**Results for crystals that contain carbon: formation energy and mean nearest-neighbour distance**

What follows is a table of 10 crystals that contain carbon together with their formation energy and mean nearest-neighbour distance, each value calculated with PBE in VASP. It should be kept in mind that these results do not show whether the crystals can all be made, as some are purely theoretical.

```
crystal,structure,formation energy (eV/atom),mean nearest-neighbour distance (Å)
Ca3CdC4O12,P-1,-2.059,1.5093
Ta2V3CN4,P3m1,-0.926,2.1204
TiMoC,I-4m2,-0.435,2.0468
TaNbC2,Imm2,-0.218,2.2747
NaAuC2N2,R-3,-0.103,1.5391
W2C,Pbcn,-0.065,2.1127
TaSiGeC,R3m,0.300,2.0679
Si4GeSnPbC5,Pm,0.392,1.9738
NbSi3C4,Cmmm,0.398,2.0501
GeSn2C3N8,Pm,0.760,1.6012
```

Looking at the mean nearest-neighbour distance column, TaNbC2 stands at the top with 2.2747 Å, whereas Ca3CdC4O12, at 1.5093 Å, has the smallest mean nearest-neighbour distance of the table. The formation energy gives little indication of the mean nearest-neighbour distance here, since the two do not follow each other in any clear way.